We ran PBE calculations in VASP for 6 crystals of space group Pm-3m. The table gives the resulting volume per atom, product of resistivity and mean free path and Drude plasma energy for each of them.

```
crystal	volume per atom (Å³)	resistivity × mean free path (×10⁻¹⁶ Ω m²)	Drude plasma energy (eV)
ZnNi3C	10.7	11.04	3.50
V3CdN	13.0	10.42	3.16
MgNi3Si	15.2	15.01	3.69
LaRh3B	15.7	11.98	3.98
Mg3CdN	16.7	17.74	4.37
Bi	35.2	6.94	10.83
```

The largest volume per atom in the table belongs to Bi, with 35.2 Å³, and the smallest to ZnNi3C, with 10.7 Å³. On the whole, a larger volume per atom tends to come with a higher Drude plasma energy. This does not hold for V3CdN and ZnNi3C. The volume per atom of V3CdN is larger (13.0 Å³ against 10.7 Å³), but its Drude plasma energy of 3.16 eV is lower than the 3.50 eV of ZnNi3C.